Below are 18 crystals that contain rhodium. For each, the Fermi velocity and density of states near the Fermi level were calculated. The calculations used PBE in CP2K. All structures had first been relaxed with PBEsol.

| crystal | mean Fermi velocity (×10⁵ m/s) | DOS within 0.2 eV of the Fermi level (states/eV per atom) |
|---|---|---|
| Li2GaRh (F-43m) | 7.808 | 0.33 |
| CuRh2Sn (Heusler) | 5.020 | 0.41 |
| RhO2 (fluorite) | 4.585 | 0.46 |
| RhTe2 (CdI2 type) | 6.354 | 0.55 |
| RhTe (NiAs type) | 5.080 | 0.63 |
| Cu2AgRh (P3m1) | 3.870 | 0.75 |
| LiRh (WC type) | 4.277 | 0.76 |
| TiAlRhIr (P4mm) | 3.059 | 0.78 |
| HfRh3 (Cu3Au type) | 4.441 | 0.83 |
| TiRh3 (Cu3Au type) | 4.245 | 0.86 |
| RhMo (WC type) | 5.017 | 0.92 |
| AgRhIr2 (P3m1) | 4.629 | 0.93 |
| Hf2VRh (P4/mmm) | 3.200 | 1.06 |
| AlRh3 (P-6m2) | 2.993 | 1.20 |
| Co2PtRh (P2/m) | 2.684 | 1.21 |
| CuRh (Pmmn) | 2.452 | 1.30 |
| TiRh (WC type) | 2.674 | 1.45 |
| PtRh (R-3m) | 4.395 | 1.63 |

For Li2GaRh, the Fermi velocity is 7.808 ×10⁵ m/s. No other crystal here reaches that. At the other end stands CuRh, with 2.452 ×10⁵ m/s. Crystals with a higher Fermi velocity mostly have a lower density of states near the Fermi level. AgRhIr2 is an exception. Its Fermi velocity is higher than that of Cu2AgRh, 4.629 ×10⁵ m/s against 3.870 ×10⁵ m/s. Yet its density of states near the Fermi level is higher, 0.93 states/eV per atom against 0.75 states/eV per atom. Another counterexample is PtRh compared with TiAlRhIr. PtRh has the higher Fermi velocity (4.395 ×10⁵ m/s vs. 3.059 ×10⁵ m/s). Its density of states near the Fermi level is higher (1.63 states/eV per atom vs. 0.78 states/eV per atom). The Fermi velocity is almost equal for HfRh3 (4.441 ×10⁵ m/s) and PtRh (4.395 ×10⁵ m/s). The density of states near the Fermi level is not: 0.83 states/eV per atom for HfRh3, 1.63 states/eV per atom for PtRh.